**Calculated change in volume per atom and distance to the site's neighbours of point defects in crystals that contain carbon**

I run PET-OMAD-S calculations in UPET for 13 point defects in crystals that contain carbon, and the table shows the resulting change in volume per atom and distance to the site's neighbours.

| crystal | crystal structure | defect | change in volume (%) | mean distance to neighbours (Å) |
|---|---|---|---|---|
| Sc2C | CdI2 type | 25% Ge | 9.773 | 2.56 |
| Nb2CS | P6_3/mmc | Te-doped, cell of 32 atoms | 2.443 | 2.76 |
| TiTa2NbC4 | P2/m | 25% B | 2.173 | 2.24 |
| Si2GeC | P-4m2 | 25% Al | 1.989 | 2.04 |
| NbC | I4/mmm | P-doped, +1.6% biaxial strain in the (001) plane, cell of 32 atoms | 1.456 | 2.43 |
| Ti2Ta2NbC5 | R3m | 25% Hf | 1.184 | 2.26 |
| Nb2AsC | P6_3/mmc | 25% B | 0.883 | 2.26 |
| Si9C | I-4m2 | Mg-doped, cell of 50 atoms | 0.341 | 2.46 |
| Ta2Nb4C3 | Cm | W-doped, cell of 27 atoms | −0.752 | 2.15 |
| AlW3C2 | P6_3/mmc | 5.56% Cr | −0.760 | 1.98 |
| Al3InC3 | P-6m2 | 8.33% N | −1.085 | 2.03 |
| Si3GeC6 | Cm | 16.7% Ga | −1.139 | 2.03 |
| SiGe2C | Cm | 25% Ga | −1.639 | 2.21 |

AlW3C2 with 5.56% Cr has the smallest distance to the site's neighbours, 1.98 Å, and Te-doped Nb2CS the largest, 2.76 Å. Crystals with a larger change in volume per atom mostly have a larger distance to the site's neighbours as well, though not without exception. Against this tendency, TiTa2NbC4 with 25% B has a larger change in volume per atom than Mg-doped Si9C (2.173 % against 0.341 %) and yet a smaller distance to the site's neighbours (2.24 Å against 2.46 Å). Of the crystals in the table, 3 contain germanium. Their mean distance to the site's neighbours is 2.09 Å, against 2.31 Å for the others.